**Table of mean nearest-neighbour distance and density for crystals of four elements**

This table gives calculated values of the mean nearest-neighbour distance and density for 8 crystals of four elements. The calculations were carried out with PET-OMAD-S in UPET. Unlike the other columns, the mean atomic mass is not calculated but is fixed by the chemical formula.

```
crystal     structure  mean nearest-neighbour distance (Å)  density (g/cm³)  mean atomic mass (u)
MgHg2Te2Se      I-4m2                                 2.73            6.529                   127
Ga2CuAgSe4      I-42m                                 2.42            5.684                    78
Cs2InTlF6       Fm-3m                                 2.39            5.550                    70
ZrHf2In3C6       P2/m                                 2.31            9.200                    72
Ta3NbC2N2      I4/mmm                                 2.20           13.335                    86
BaCaGa4O8        Imm2                                 1.95            5.000                    42
YV2BiO8         I-4m2                                 1.81            5.345                    44
AlBPN              Cm                                 1.79            2.930                    21
```

The highest density in the table belongs to Ta3NbC2N2 (13.335 g/cm³), while AlBPN has the lowest (2.930 g/cm³). A higher density usually goes together with a higher mean atomic mass in this table.

The comparison of ZrHf2In3C6 with MgHg2Te2Se runs against this pattern. Although ZrHf2In3C6 has a higher density (9.200 g/cm³ versus 6.529 g/cm³), its mean atomic mass of 72 u is lower than that of MgHg2Te2Se (127 u). The atoms of MgHg2Te2Se occupy more room than those of ZrHf2In3C6, at 32.201 Å³ against 13.006 Å³ per atom. This is why MgHg2Te2Se is less dense even though its atoms are heavier.